### The maximum atomic spin moments of crystals of four elements as calculated

I used SIESTA with PBE to calculate the maximum atomic spin moments of 8 crystals of four elements. The table collects the results. Unlike the other columns, the mean atomic mass comes from the formula, not from the calculations.

```
crystal,structure,max. spin moment of an atom (μB),mean atomic mass (u)
Al6Co3AgRu2,P-3m1,0.55,54.06
LaScRu2O6,R3,0.78,48.20
Sr2HfFeO6,Fm-3m,1.72,50.56
SrCaCo2O4,I4/mmm,1.84,38.70
TiCrCN,Cm,1.91,31.47
Lu2VCrO6,P4/mmm,2.47,54.89
GaInFe2O6,P-3m1,3.67,39.22
K2MnPI,Ima2,4.40,58.20
```

The maximum atomic spin moment ranges from 0.55 μB for Al6Co3AgRu2 to 4.40 μB for K2MnPI. There is no clear tendency linking the mean atomic mass with the maximum atomic spin moment among these crystals.